For 7 crystals of space group P4_2/mmc, maximum lasting d-shell moment and maximum instantaneous d-shell moment were calculated with PBEsol+DMFT, using w2dynamics 1.1.5 on the bands of Quantum ESPRESSO 7.5. The results are tabulated below. All structures were relaxed with r2SCAN before these calculations. The calculations assume a paramagnet at 600 K. Atomic masses were taken from the formulas. They are not calculation output.

```
crystal  max. lasting moment of a d shell (μB)  max. instantaneous moment of a d shell (μB)  mean atomic mass (u)
CuO                                        0.8                                        0.936                    40
AlCoGe                                     0.1                                        1.308                    53
AlWMo2                                     0.0                                        1.750                   101
MnAlCo2                                    3.3                                        3.511                    50
NiO                                        1.8                                        1.860                    37
MnO                                        4.7                                        4.764                    35
Ti2AlW                                     0.3                                        1.647                    77
```

Crystals with a higher mean atomic mass mostly have a smaller maximum lasting d-shell moment. Compare MnAlCo2 and CuO: mean atomic mass is 50 u and 40 u, maximum lasting d-shell moment is 3.3 μB and 0.8 μB. So MnAlCo2 has the higher mean atomic mass but the larger maximum lasting d-shell moment. Maximum lasting d-shell moment ranges from 0.0 μB for AlWMo2 to 4.7 μB for MnO.